# Calculated band gap and ionisation energy of sheets that contain tin

Listed below are 11 sheets that contain tin together with their band gap and ionisation energy, as calculated in GPAW at the HSE06@PBE level. We take the structures as relaxed with r2SCAN+rVV10, a separate method from the one behind the tabulated values.

| crystal | form | band gap (eV) | ionisation energy (eV) |
|---|---|---|---|
| SnPHO3 | single layer | 5.11 | 6.8 |
| HfSnO3 | single layer | 4.67 | 6.2 |
| MgSnP2S6 | 2 layers | 2.44 | 6.0 |
| GeSnS3 | 2 layers | 2.38 | 5.9 |
| SnPS3 | single layer | 2.34 | 6.2 |
| SnSe | 2 layers | 1.32 | 4.7 |
| GeSnSeS | 2 layers | 1.31 | 5.0 |
| Sn2TeSe | single layer | 1.27 | 4.4 |
| GeSnBi4Te8 | single layer | 1.01 | 5.1 |
| SnBiSbTe4 | 2 layers | 0.72 | 4.9 |
| GeSnSb4Te8 | 2 layers | 0.68 | 4.7 |

As a general trend, a crystal with a larger band gap tends to have a higher ionisation energy too. Compare SnSe with GeSnBi4Te8. The band gap is 1.32 eV for SnSe and 1.01 eV for GeSnBi4Te8, so SnSe has the larger band gap, but its ionisation energy is lower: 4.7 eV against 5.1 eV.

The ionisation energy ranges from 4.4 eV for Sn2TeSe up to 6.8 eV for SnPHO3. If we separate out the 3 crystals that contain phosphorus, their mean ionisation energy comes to 6.3 eV, compared with 5.1 eV for the rest.